This screening covered 6 crystals that contain rhenium. Their densities of states near the Fermi level were computed with PBEsol in SIESTA 5.4.2 and are collected in the table. All calculations start from structures previously relaxed with r2SCAN. The mean atomic mass depends only on the formula, so it is not a result of the calculations.

```
crystal,mean atomic mass (u),DOS within 0.2 eV of the Fermi level (states/eV per atom)
Re3C (Cmcm),143,0.27
RuRe3 (P2_1/m),165,0.88
MgReN2 (P6_3/mmc),60,0.74
Re3B (Cmcm),142,0.57
AlRe3 (Cmcm),146,0.71
GaRe3 (Cmcm),157,0.56
```

At the two ends of the density of states near the Fermi level range stand RuRe3, at the top with 0.88 states/eV per atom, and Re3C, at the bottom with 0.27 states/eV per atom. We see no consistent pattern linking mean atomic mass to density of states near the Fermi level among these crystals. With almost equal mean atomic mass, 143 u for Re3C and 142 u for Re3B, the two crystals still differ clearly in density of states near the Fermi level: 0.27 states/eV per atom and 0.57 states/eV per atom.